The table covers 8 films that contain nitrogen. Each row gives band gap and surface energy as calculated with PBE, using FLEUR MaX-R8.1.

```
crystal	crystal structure	film	band gap (eV)	surface energy (J/m²)
InN(001)	rock salt	11.8 Å	0.00	0.74
GaN(001)	rock salt	8.5 Å	0.26	0.83
ScAlN2(110)	P4/mmm	8.7 Å	1.41	0.95
HfN(001)	rock salt	9.1 Å	0.00	1.49
Hf3CN2(010)	Immm	9.1 Å	0.00	1.50
ScN(110)	rock salt	9.6 Å	0.50	2.59
Ti2N(001)	rutile	7.6 Å	0.00	2.68
Sc2AlN3(10-10)	P-3m1	13.4 Å	0.88	2.90
```

The mean band gap is 0.93 eV among the crystals that contain scandium (there are 3) and 0.05 eV among the others. Between the band gap and the surface energy, this table shows no clear relation.